### Distance to the site's neighbours and change in volume per atom computed for arsenic-doped crystals

Below you will find 16 arsenic-doped crystals, each with its distance to the site's neighbours and change in volume per atom as calculated in the unnamed plane-wave code with r2SCAN.

```
crystal     crystal structure                      defect  mean distance to neighbours (Å)  change in volume (%)
Si9Sn                     R3m  As-doped, cell of 40 atoms                           2.4264                -1.555
BaYAgTe3                 Cmcm  As-doped, cell of 36 atoms                           2.7765                -0.961
Ti                        hcp  As-doped, cell of 36 atoms                           2.8545                -0.882
Si6Ge3Sn                  R3m  As-doped, cell of 70 atoms                           2.4741                 0.067
Mg2ZnCdSe4              I-42m  As-doped, cell of 32 atoms                           2.5661                 0.145
Si                       Ia-3  As-doped, cell of 64 atoms                           2.4480                 0.162
Hf3Si2                 P4/mbm  As-doped, cell of 30 atoms                           2.7611                 0.258
SiGe7                    P3m1  As-doped, cell of 72 atoms                           2.4859                 0.390
ThSeO                  P4/nmm  As-doped, cell of 24 atoms                           3.2604                 0.444
Ga2S3                    P6_1  As-doped, cell of 30 atoms                           2.4205                 0.596
Pt2Si3               P6_3/mmc  As-doped, cell of 40 atoms                           2.6882                 0.702
In5Sb2P3                 Imm2  As-doped, cell of 30 atoms                           2.6537                 0.721
GaAlP2                    R3m  As-doped, cell of 28 atoms                           2.4181                 0.859
Co                        hcp  As-doped, cell of 36 atoms                           2.5167                 1.190
Ni2SiO4                spinel  As-doped, cell of 56 atoms                           1.8342                 1.486
La3SnO3                  C2/m  As-doped, cell of 28 atoms                           2.8720                 3.624
```

I could not find any clear connection between the change in volume per atom and the distance to the site's neighbours in these crystals. As-doped La3SnO3 has the largest change in volume per atom in the table, at 3.624 %. The smallest change in volume per atom belongs to As-doped Si9Sn, at -1.555 %.